### Crystals of space group P3m1: formation energies

For 16 crystals of space group P3m1, the formation energies shown below come from calculations with MACE-MPA-0+D3(BJ), run in MACE 0.3.16. No calculation was needed for the mean atomic mass, which the formula determines.

```
crystal      mean atomic mass (u)  formation energy (eV/atom)
In8Se5S3                     88.1                       -0.53
Cd2TeSe                     107.8                       -0.45
Mg3Zn2CdSe6                  65.8                       -0.93
Zn3BeO4                      33.6                       -1.78
In4TeSe2S                    97.1                       -0.45
Ti3SnO8                      32.5                       -2.64
MgZn5S6                      45.3                       -0.97
ZnS                          48.7                       -0.87
ZnHg2SeS2                   101.6                       -0.35
MgHg2PbS4                    95.1                       -0.55
Si2SnCO8                     26.2                       -1.97
Mg3Zn5O8                     33.0                       -2.05
Ga4Te2SeS                    80.6                       -0.45
GaIn3Te2Se2                 103.4                       -0.37
Al5InAs6                     58.3                       -0.37
MgZnO2                       30.4                       -2.21
```

By and large, the higher the formation energy, the higher the mean atomic mass. Not every pair fits. With a formation energy of -0.37 eV/atom, Al5InAs6 is ahead of MgHg2PbS4 at -0.55 eV/atom, but its mean atomic mass of 58.3 u is lower than the 95.1 u of MgHg2PbS4. A further case is ZnHg2SeS2 set beside Cd2TeSe. Here the higher formation energy belongs to ZnHg2SeS2, -0.35 eV/atom against -0.45 eV/atom, yet ZnHg2SeS2 comes out with a mean atomic mass of 101.6 u, which is lower than the 107.8 u of Cd2TeSe. Split the table in two. The 5 crystals that contain oxygen average -2.13 eV/atom in formation energy, the remainder -0.57 eV/atom.

Whether all of these crystals can be made is a question such calculations do not answer, and a few exist only on paper.